Calculations with r2SCAN+rVV10 in the unnamed plane-wave code yielded the density of states near the Fermi level and outward shift of the neighbours of 12 point defects in crystals that contain tantalum, which are listed below.

| crystal | crystal structure | defect | DOS within 0.4 eV of the Fermi level (states/eV per atom) | mean outward shift of neighbours (Å) |
|---|---|---|---|---|
| TaNbAsP | Imm2 | Ta-on-Nb antisite, cell of 36 atoms | 0.191 | 0.00 |
| Hf2TaNbC4 | C2/m | Hf vacancy (site 3 of 3), cell of 31 atoms | 0.209 | 0.06 |
| Ta5NbN6 | Pm | N vacancy (site 6 of 6), cell of 23 atoms | 0.212 | -0.01 |
| TaW3Te4Se4 | P3m1 | Te-on-Se antisite (site 1 of 4), cell of 36 atoms | 0.212 | 0.11 |
| TiTaNb2C4 | P2/m | Nb vacancy (site 1 of 2), cell of 31 atoms | 0.255 | 0.04 |
| TaWMo2S8 | Pmm2 | Ta-on-Mo antisite (site 1 of 2), cell of 24 atoms | 0.285 | 0.03 |
| TaMoSe4 | Cm | Mo vacancy, cell of 35 atoms | 0.385 | -0.17 |
| TaWSe2S2 | P3m1 | W-on-Se antisite (next to 3 W), cell of 24 atoms | 0.456 | -0.18 |
| TaS2 | R3m | Ta vacancy (site 1 of 2), cell of 23 atoms | 0.485 | -0.06 |
| TaSn2 | I4/mcm | Sn-on-Ta antisite, cell of 24 atoms | 0.513 | 0.12 |
| Ta4Co3 | P6/mmm | Ta vacancy (15-fold site), cell of 27 atoms | 0.943 | 0.02 |
| TaNbCo6 | P-6m2 | Co vacancy (site 2 of 2), cell of 23 atoms | 0.949 | -0.01 |

We find no systematic dependence of the density of states near the Fermi level on the outward shift of the neighbours among these crystals.